Crystals of space group P-4m2: maximum zone-centre phonon frequency without LO shift, formation energy, volume per atom and minimum optical phonon frequency

Below are 8 crystals of space group P-4m2. Their maximum zone-centre phonon frequency without LO shift, formation energy, volume per atom and minimum optical phonon frequency were calculated using MACE-MPA-0+D3(BJ) as implemented in MACE.

```
crystal       max. phonon at Γ, no LO shift (cm⁻¹)  formation energy (eV/atom)  volume per atom (Å³)  min. optical phonon at Γ (cm⁻¹)
LuTaO4                                       676.2                      -3.365                  10.9                            -92.0
ScTaO4                                       661.4                      -3.282                  10.5                           -103.9
LuNbO4                                       646.6                      -3.186                  11.1                           -137.6
LaTaO4                                       668.0                      -3.160                  12.4                           -143.4
Cs2Sn2Br3Cl3                                 224.8                      -1.593                  36.6                            -59.3
Hf3TiS8                                      355.4                      -1.366                  19.3                            -31.1
InAgSe2                                      197.7                      -0.375                  27.8                             22.9
In2PN                                        429.0                       0.003                  19.9                             77.8
```

At the top end, In2PN reaches a formation energy of 0.003 eV/atom, and at the bottom end LuTaO4 has -3.365 eV/atom. In most cases a crystal with a higher formation energy also has a larger volume per atom. One exception is In2PN, whose formation energy of 0.003 eV/atom is higher than the -1.593 eV/atom of Cs2Sn2Br3Cl3, whilst its volume per atom, 19.9 Å³, is smaller than 36.6 Å³. The 4 crystals that contain oxygen have a mean formation energy of -3.248 eV/atom, against -0.833 eV/atom for the rest. Where a phonon frequency in the table is negative, it should be read as imaginary, so the structure is not stable in this form.